Point defects in crystals that contain niobium: density of states near the Fermi level and defect formation energy

We ran PBEsol calculations in VASP for 11 point defects in crystals that contain niobium and report their density of states near the Fermi level and defect formation energy in the following table.

```
crystal    crystal structure                                                 defect  DOS within 0.4 eV of the Fermi level (states/eV per atom)  defect formation energy (eV)
Nb3Rh                  Pm-3n                           Rh vacancy, cell of 31 atoms                                                       0.97                         4.546
Nb2Al               P6_3/mmc     Al-on-Nb antisite (11-fold site), cell of 36 atoms                                                       0.68                         0.554
Nb6BiSb                 Pm-3                    Bi-on-Nb antisite, cell of 32 atoms                                                       0.62                         2.861
Nb2C                    Pnma                            C vacancy, cell of 23 atoms                                                       0.60                         3.053
CaMg14Nb               P-6m2  Mg vacancy (next to 2 Ca and 10 Mg), cell of 47 atoms                                                       0.59                         0.710
TaNbN                   P3m1                            N vacancy, cell of 26 atoms                                                       0.49                         3.046
TaNb5C6                  P-6             Nb vacancy (site 4 of 4), cell of 35 atoms                                                       0.34                         6.490
Sr2TiNbO6             P4/mmm             O vacancy (next to 2 Ti), cell of 29 atoms                                                       0.31                         6.092
TiNbC2                  R-3m                            C vacancy, cell of 27 atoms                                                       0.28                         0.321
NbSiC2                  P3m1             Nb vacancy (site 2 of 2), cell of 31 atoms                                                       0.28                         4.163
HfTaNb2N4               P3m1      Ta-on-Nb antisite (site 1 of 2), cell of 32 atoms                                                       0.23                         0.175
```

At the top of the range in density of states near the Fermi level sits the Rh vacancy in Nb3Rh with 0.97 states/eV per atom, and at the bottom the Ta-on-Nb antisite in HfTaNb2N4 with 0.23 states/eV per atom. Sorting by the density of states near the Fermi level does not put the defect formation energy in any recognisable order here. Keep in mind that these are neutral defects, and that their energies assume atoms are exchanged with the pure elements.